Listed here are 12 point defects in crystals that contain silicon together with their change in volume per atom and density of states near the Fermi level. The values were computed with PBEsol in Quantum ESPRESSO 7.5.

```
crystal     crystal structure                                           defect  change in volume (%)  DOS within 0.4 eV of the Fermi level (states/eV per atom)
MoSi4C5                  P3m1                                            20% N                 -2.10                                                       0.30
PdPt3Si4                   Pm  16.7% Ni, +1% biaxial strain in the (010) plane                 -1.84                                                       0.27
W2Si3C5                   R3m                        B-doped, cell of 40 atoms                 -1.66                                                       0.26
HfReSi                  P-62m                                         11.1% Ga                  0.48                                                       0.37
PtSi                     Pnma                                           25% Al                  0.55                                                       0.21
CaSi2                    R-3m                       Sr-doped, cell of 24 atoms                  1.37                                                       0.19
MoSiC2                   P3m1                        P-doped, cell of 48 atoms                  1.59                                                       0.46
NiSi                     Pnma                                           25% Ge                  2.72                                                       0.28
CoSi2                fluorite                       Au-doped, cell of 24 atoms                  4.08                                                       0.28
PdRuSi4                  R-3m                                           25% As                  4.22                                                       0.37
Co3NiSi8                Pm-3m                       Al-doped, cell of 24 atoms                  4.29                                                       0.24
NiPd2PtSi4               P4mm  25% Sb, −2.4% biaxial strain in the (001) plane                  8.31                                                       0.40
```

Among these crystals the density of states near the Fermi level is highest for P-doped MoSiC2 (0.46 states/eV per atom) and lowest for Sr-doped CaSi2 (0.19 states/eV per atom). In this table the change in volume per atom and the density of states near the Fermi level show no clear relation. The change in volume per atom of PdRuSi4 with 25% As is 4.22 % and that of Al-doped Co3NiSi8 is 4.29 %, almost equal. Their density of states near the Fermi level, however, differs clearly: 0.37 states/eV per atom against 0.24 states/eV per atom.